Here 7 hafnium vacancies are compared by their maximum shift of a host atom, gap between filled and empty levels and outward shift of the neighbours, each value calculated with PBE+D3(BJ) as implemented in GPAW 26.7.0.

```
crystal	crystal structure	defect	max. shift of a host atom (Å)	gap between filled and empty levels (eV)	mean outward shift of neighbours (Å)
Hf2SeS3	P3m1	Hf vacancy (next to 6 S), cell of 23 atoms	1.260	0.6	0.25
Hf2Se3S	P-3m1	Hf vacancy (next to 3 S and 3 Se), cell of 35 atoms	1.928	0.1	0.25
HfSeS	P3m1	Hf vacancy, cell of 26 atoms	1.019	1.1	0.19
HfSe2	CdI2 type	Hf vacancy, +1.5% biaxial strain in the (0001) plane, cell of 26 atoms	0.992	0.5	0.05
Hf4TeSe7	Pm	Hf vacancy (site 4 of 4), cell of 23 atoms	0.781	0.0	0.01
ZrHfSe4	P-3m1	Hf vacancy, cell of 23 atoms	0.064	0.0	-0.04
Hf3SnS8	P-3m1	Hf vacancy (site 1 of 2), cell of 35 atoms	0.971	0.8	-0.26
```

Maximum shift of a host atom and outward shift of the neighbours tend to move together here, a larger maximum shift of a host atom mostly coming with a larger outward shift of the neighbours. Compare the Hf vacancy in Hf3SnS8 with the Hf vacancy in Hf4TeSe7. With 0.971 Å against 0.781 Å, the Hf vacancy in Hf3SnS8 has the larger maximum shift of a host atom, and still its outward shift of the neighbours is smaller: -0.26 Å against 0.01 Å.